The band gap on the k-point mesh and net spin moment per atom given here for 10 crystals of space group Imma are results of r2SCAN calculations carried out with VASP 6.6.1. The crystal structures were relaxed with PBE+U before these calculations. Gaps under 0.1 eV are given as zero.

```
crystal,gap on the k-point mesh (eV),net moment per atom (μB)
K2AlCoF7,1.98,0.000
CsZnCoF6,1.00,0.000
TiMnCdO4,0.23,0.000
Li2NiAs2O7,1.33,0.000
LiCoSnO4,1.85,0.000
Li2FePdF7,1.14,0.273
Fe2MoO4,0.00,0.286
Na2VNiO4,0.71,0.375
CoCuGeO4,0.00,0.571
Co2CuO4,0.00,0.713
```

The net spin moment per atom mostly decreases as the band gap on the k-point mesh increases. Li2FePdF7 does not follow this tendency. Compared with TiMnCdO4, it has the larger band gap on the k-point mesh (1.14 eV against 0.23 eV), but the larger net spin moment per atom (0.273 μB against 0.000 μB).